# Crystals of space group P6_3/mmc: formation energy and volume per atom

Take 14 crystals of space group P6_3/mmc. Their formation energy and volume per atom were worked out with PET-OMAD-S in UPET, and that is what the table shows. Keep in mind that the mean atomic mass is fixed by the formula and isn't calculated.

```
crystal	mean atomic mass (u)	formation energy (eV/atom)	volume per atom (Å³)
AgB	59.34	0.41	12.207
TaAs	127.94	0.13	21.235
Cd2Bi	144.60	0.10	25.013
Au2Bi	200.97	0.08	20.937
HfW3C2	125.67	0.07	13.177
PbSbS2	98.27	-0.11	26.208
GaMo2C	68.41	-0.19	13.015
Hf3B2	111.42	-0.30	16.617
Ti3SiB2	32.22	-0.46	12.781
BaInAs	109.02	-0.63	30.629
V2AsC	47.20	-0.63	11.524
CaGa2P2	48.29	-0.69	20.542
Na2S	26.01	-0.99	20.042
CsLiS	57.30	-1.17	26.326
```

If you run down the column, AgB has the highest formation energy at 0.41 eV/atom, and CsLiS has the lowest at -1.17 eV/atom. The formation energy and the mean atomic mass go the same way on the whole, in that the higher the one, the higher the other, as a rule rather than without fail. Compare AgB with HfW3C2. The formation energy is higher for AgB (0.41 eV/atom against 0.07 eV/atom), but the mean atomic mass of AgB is lower (59.34 u against 125.67 u). We see the same kind of exception again with Ti3SiB2 and CsLiS. Here Ti3SiB2 has the higher formation energy, -0.46 eV/atom against -1.17 eV/atom for CsLiS, so you might expect its mean atomic mass to follow, but the mean atomic mass of Ti3SiB2 is lower, at 32.22 u compared with 57.30 u. The 3 crystals that contain sulfur have a mean formation energy of -0.76 eV/atom, while the others average -0.19 eV/atom.